Crystals of the NiAs type: lattice parameter a and formation energy

We calculated the lattice parameter a and formation energy of 10 crystals of the NiAs type with PET-OMAD-S, using UPET 0.3.1, and collected the results in the table below. The mean atomic mass comes straight from the formula, not from the calculations.

```
crystal   a (Å)  mean atomic mass (u)  formation energy (eV/atom)
SnC      3.3202                 65.36                       1.401
GaSi     3.8239                 48.90                       0.277
AsTe     3.8737                101.26                       0.174
CuBi     4.3408                136.26                       0.086
ZnTe     4.0656                 96.49                      -0.144
IrSn     3.9752                155.47                      -0.220
ZnSe     3.7693                 72.18                      -0.401
RhB      3.3358                 56.86                      -0.438
TiSb     3.9925                 84.81                      -0.514
ZnS      3.5722                 48.72                      -0.536
```

As a rule, a higher mean atomic mass comes with a larger lattice parameter a here, with some exceptions. Compare SnC and GaSi. The mean atomic mass is 65.36 u for SnC and 48.90 u for GaSi, so SnC has the higher mean atomic mass. Still, its lattice parameter a of 3.3202 Å is smaller than the 3.8239 Å of GaSi.

Of all entries, CuBi has the largest lattice parameter a (4.3408 Å) and SnC the smallest lattice parameter a (3.3202 Å). Here is a series in which a single element moves down its group: ZnS 3.5722 Å, ZnSe 3.7693 Å, ZnTe 4.0656 Å. The lattice parameter a goes up at every step.